### Computed band gap and mean nearest-neighbour distance for crystals that contain oxygen

The following 13 crystals that contain oxygen are shown with band gap and mean nearest-neighbour distance. The calculations used AM05 and were run in SIESTA.

```
crystal	structure	band gap (eV)	mean nearest-neighbour distance (Å)
Ca3SnO	Pm-3m	0.000	2.60
Hg2O	Pn-3m	0.000	2.22
SrTaO3	cubic perovskite	0.000	2.18
MgCd3O4	P3m1	0.220	2.12
BaHfCuO4	I4mm	0.000	2.08
ZnIn2O4	spinel	1.255	2.08
ZnCd3O4	P-43m	0.000	2.06
MgZn3O4	I-42m	1.448	1.98
MgZn3O4	Pm	1.414	1.98
NaO	P-62m	1.772	1.95
Hf5C5O2	C2/m	0.000	1.93
HfSiO4	P-4m2	2.031	1.89
Ti2GeO6	C222	3.762	1.78
```

A larger mean nearest-neighbour distance goes with a smaller band gap in most cases here. Not every pair fits. For ZnIn2O4 the mean nearest-neighbour distance is 2.08 Å, for Hf5C5O2 it is 1.93 Å, so ZnIn2O4 has the larger mean nearest-neighbour distance. Its band gap, 1.255 eV, is still larger than that of Hf5C5O2, 0.000 eV. Ca3SnO has the largest mean nearest-neighbour distance in the table, 2.60 Å. Ti2GeO6 has the smallest mean nearest-neighbour distance, 1.78 Å. The mean nearest-neighbour distance of NaO (1.95 Å) is close to that of Hf5C5O2 (1.93 Å). The band gap, though, is 1.772 eV for NaO and 0.000 eV for Hf5C5O2.